This table holds density and volume per atom for 13 crystals of space group P6/mmm. The values come from PBE calculations run in the unnamed code. The mean atomic mass needs no calculation, since the formula already fixes it.

| crystal | mean atomic mass (u) | density (g/cm³) | volume per atom (Å³) |
|---|---|---|---|
| Cs | 132.9 | 2 | 121.21 |
| LuY3O2 | 78.9 | 4 | 36.96 |
| Be3Te2Se | 60.2 | 3 | 33.32 |
| MgSn2O3 | 51.6 | 4 | 21.60 |
| Zr4Si3 | 64.2 | 5 | 21.41 |
| KP5 | 32.3 | 3 | 18.96 |
| ScGa3P2 | 52.7 | 5 | 18.74 |
| Ti6C | 42.7 | 4 | 18.05 |
| CrB3S2 | 24.8 | 2 | 17.94 |
| Al3Si2B | 24.7 | 2 | 17.42 |
| B6As | 20.0 | 2 | 13.70 |
| AlCu2 | 51.4 | 7 | 13.00 |
| Be2B3 | 10.1 | 2 | 8.69 |

No crystal here exceeds the volume per atom of Cs, which is 121.21 Å³, and none falls below that of Be2B3, which is 8.69 Å³. There is a tendency for the volume per atom to be larger in crystals whose mean atomic mass is higher. An exception appears with AlCu2 (mean atomic mass 51.4 u, volume per atom 13.00 Å³) and CrB3S2 (mean atomic mass 24.8 u, volume per atom 17.94 Å³): the crystal with the higher mean atomic mass, AlCu2, has the smaller volume per atom.

With PBE, volumes tend to come out slightly too large, which makes the densities slightly too low.